# Calculated interlayer binding energy and mean nearest-neighbour distance of sheets that contain sulfur

For 10 sheets that contain sulfur, the interlayer binding energy and mean nearest-neighbour distance were calculated with PET-OMAD-S+D3(BJ) in UPET and are given in the table.

```
crystal                          form  binding energy of the two layers (J/m²)  mean nearest-neighbour distance (Å)
WTeS               parallel, S over W                                   1.0546                                2.505
MoTeS       parallel, S over a hollow                                   1.0496                                2.496
Sb2TeSeS         parallel, Te over Sb                                   0.6396                                2.824
In2S3     parallel, S over a deeper S                                   0.5259                                2.556
SnSeS           turned 180°, S over S                                   0.5044                                2.615
GaInS2      parallel, S over a hollow                                   0.4422                                2.418
BiSbTe2S      turned 180°, Te over Te                                   0.3904                                2.919
In2SeS         turned 180°, Se over S                                   0.2993                                2.567
GaS                parallel, S over S                                   0.2985                                2.316
SnS2               parallel, S over S                                   0.2897                                2.557
```

Mean nearest-neighbour distance ranges from 2.316 Å for GaS to 2.919 Å for BiSbTe2S. Interlayer binding energy does not follow mean nearest-neighbour distance in any clear way across these crystals.